Calculated formation energy and minimum direct gap for crystals that contain oxygen

Each of the 9 crystals that contain oxygen in the table was calculated with vdW-DF-cx in SIESTA, and the table gives the resulting formation energy and minimum direct gap.

```
crystal	structure	formation energy (eV/atom)	minimum direct gap (eV)
InBiSO2	I4mm	-1.055	0.927
NbCuSe2O7	Cmcm	-1.210	0.229
NbAgSe2O7	Cmcm	-1.245	1.206
Li2O	antifluorite	-1.935	4.867
ScGaCu2O4	P-3m1	-1.969	1.494
MgZnO2	Cm	-2.308	2.020
LaGaO3	cubic perovskite	-2.882	3.574
BaHf2PbO6	Amm2	-3.299	3.716
YAlO3	R32	-3.339	4.139
```

The highest formation energy in the table belongs to InBiSO2 (-1.055 eV/atom), the lowest to YAlO3 (-3.339 eV/atom). Crystals with a higher formation energy tend to have a smaller minimum direct gap, though not in every case. A departure from this pattern is seen for Li2O and LaGaO3. Their formation energies are -1.935 eV/atom and -2.882 eV/atom, so Li2O has the higher formation energy, but the minimum direct gaps are 4.867 eV and 3.574 eV, so the minimum direct gap of Li2O is larger. Li2O and ScGaCu2O4 have nearly the same formation energy (-1.935 eV/atom and -1.969 eV/atom), yet their minimum direct gaps differ clearly: 4.867 eV and 1.494 eV.